All values in the table were calculated with r2SCAN using the unnamed code. They cover the volume per atom and density of 11 crystals of space group P6_222.

```
crystal,volume per atom (Å³),density (g/cm³)
MoPb2,22.06,12.8
WSn2,19.43,12.0
WAs2,16.20,11.4
HfSn2,22.29,10.3
MoC2,8.76,7.6
TaVSi4,13.56,7.0
ZnSe,20.61,5.8
Al2Sn,20.04,4.8
VSi2,12.49,4.7
GeSe2,34.70,3.7
CO2,8.02,3.0
```

GeSe2 marks the upper end of the volume per atom range with 34.70 Å³, and CO2 the lower end with 8.02 Å³. Volume per atom and density show no consistent trend with respect to each other here. Density is set by two quantities: mean atomic mass and volume per atom. Their ratio in u/Å³, multiplied by 1.6605, is the density in g/cm³.